We start with 14 crystals that contain molybdenum. Their densities of states near the Fermi level were calculated with LDA (VWN) in FLEUR, and the table shows the results. Before these calculations, the structures had been relaxed with another method, PBEsol. Do not mistake the mean atomic mass for a computed property, because it comes straight from the formula of each crystal.

```
crystal	DOS within 0.2 eV of the Fermi level (states/eV per atom)	mean atomic mass (u)
Ta2Mo3 (R-3m)	0.49	129.9
ZrWMo (Imma)	0.51	123.7
PtIrMo6 (Pm-3)	1.20	120.4
NbMo3 (P4/mmm)	0.50	95.2
TiRu6Mo (P-6m2)	1.26	93.8
Ni2MoSn (Heusler)	1.30	83.0
Sr2FeMoSe6 (Fm-3m)	0.94	80.1
CrW3MoN5 (P3m1)	0.62	77.0
ZrWMo2N4 (P2/m)	0.44	65.4
MoP (P6_3/mmc)	0.43	63.5
Cr3Mo3Si2 (R32)	0.64	62.5
Nb2Mo3N5 (P-6m2)	0.39	54.4
ZrNbMo2N4 (Cmmm)	0.59	54.0
Al4RuMo (Cmmm)	0.90	50.8
```

The density of states near the Fermi level is highest for Ni2MoSn (1.30 states/eV per atom) and lowest for Nb2Mo3N5 (0.39 states/eV per atom). In this table the density of states near the Fermi level and the mean atomic mass show no clear relation to each other.